The Debye temperature, elastic constant C12 and elastic constant C33 of 11 crystals of space group P4/mmm were calculated with MACE-MPA-0 in MACE 0.3.16, and the results are collected in the following table.

```json
[
  {"crystal": "FeNi5PdRe", "elastic Debye temperature (K)": 416, "C12 (GPa)": 175.04, "C33 (GPa)": 288},
  {"crystal": "CoNi6Pd", "elastic Debye temperature (K)": 471, "C12 (GPa)": 164.28, "C33 (GPa)": 287},
  {"crystal": "Al2CuRu3", "elastic Debye temperature (K)": 489, "C12 (GPa)": 147.73, "C33 (GPa)": 307},
  {"crystal": "CaRu2PbO6", "elastic Debye temperature (K)": 361, "C12 (GPa)": 147.14, "C33 (GPa)": 225},
  {"crystal": "LuAl2BiO6", "elastic Debye temperature (K)": 559, "C12 (GPa)": 127.74, "C33 (GPa)": 331},
  {"crystal": "K2TaNbO6", "elastic Debye temperature (K)": 609, "C12 (GPa)": 125.73, "C33 (GPa)": 356},
  {"crystal": "KRu2BiO6", "elastic Debye temperature (K)": 404, "C12 (GPa)": 102.77, "C33 (GPa)": 301},
  {"crystal": "LiCuH2", "elastic Debye temperature (K)": 542, "C12 (GPa)": 62.35, "C33 (GPa)": 93},
  {"crystal": "HgCdSe2", "elastic Debye temperature (K)": 186, "C12 (GPa)": 40.65, "C33 (GPa)": 82},
  {"crystal": "NaYBiI", "elastic Debye temperature (K)": 184, "C12 (GPa)": 39.72, "C33 (GPa)": 55},
  {"crystal": "CsTlI2", "elastic Debye temperature (K)": 98, "C12 (GPa)": 6.16, "C33 (GPa)": 26}
]
```

There is a general tendency for the Debye temperature to be higher in crystals whose elastic constant C33 is higher, even if not every pair follows it. KRu2BiO6 and LiCuH2 go against this tendency. KRu2BiO6 has the higher elastic constant C33 (301 GPa against 93 GPa), yet its Debye temperature is lower: 404 K against 542 K. Of all the crystals in the table, K2TaNbO6 has the highest Debye temperature, 609 K, and CsTlI2 the lowest, 98 K.